**Density of states near the Fermi level and work function for films with (100) faces: calculated values**

For 13 films with (100) faces, the density of states near the Fermi level and work function were calculated with revPBE, using SIESTA 5.4.2, and are collected in the following table. All structures used here had first been relaxed with PBEsol.

| crystal | crystal structure | film | DOS within 0.2 eV of the Fermi level (states/eV per atom) | work function (eV) |
|---|---|---|---|---|
| HfTiN(100) | Cmmm | 10.4 Å | 0.65 | 2.86 |
| TiVSi2Ge2(100) | C2 | 8.3 Å | 0.64 | 4.02 |
| NbFeO4(100) | Cmmm | 13.0 Å | 0.37 | 5.64 |
| GaPd2Sb(100) | Pmn2_1 | 7.5 Å | 0.42 | 4.30 |
| NiPtSi2(100) | Pmn2_1 | 14.0 Å | 0.35 | 4.63 |
| V2Al5(100) | P4/mbm | 13.4 Å | 0.85 | 3.76 |
| FeCoNi(100) | I4mm | 6.1 Å | 0.96 | 3.76 |
| YTiGe(100) | P4/nmm | 10.0 Å | 1.27 | 2.87 |
| Co2C(100) | Pnnm | 10.7 Å | 1.19 | 4.11 |
| NiSi(100) | Pnma | 7.7 Å | 0.56 | 4.55 |
| CoNiSiGe(100) | P2_1 | 13.5 Å | 0.53 | 4.32 |
| TaWMo(100) | Fmm2 | 7.9 Å | 0.97 | 3.39 |
| Al4CuRh(100) | I422 | 6.0 Å | 0.63 | 4.05 |

The work function ranges from 2.86 eV for HfTiN(100) to 5.64 eV for NbFeO4(100). The work function and the density of states near the Fermi level broadly run in opposite directions: the crystals with a larger work function mostly have a lower density of states near the Fermi level. An exception is seen with Co2C(100) and HfTiN(100): Co2C(100) has the larger work function (4.11 eV against 2.86 eV), yet its density of states near the Fermi level (1.19 states/eV per atom) is higher than that of HfTiN(100) (0.65 states/eV per atom). Although their work functions are nearly the same, 4.11 eV for Co2C(100) and 4.05 eV for Al4CuRh(100), the two differ clearly in density of states near the Fermi level: 1.19 states/eV per atom for Co2C(100), 0.63 states/eV per atom for Al4CuRh(100). A mean work function of 3.25 eV is found for the 3 crystals that contain titanium, compared with 4.25 eV for the rest.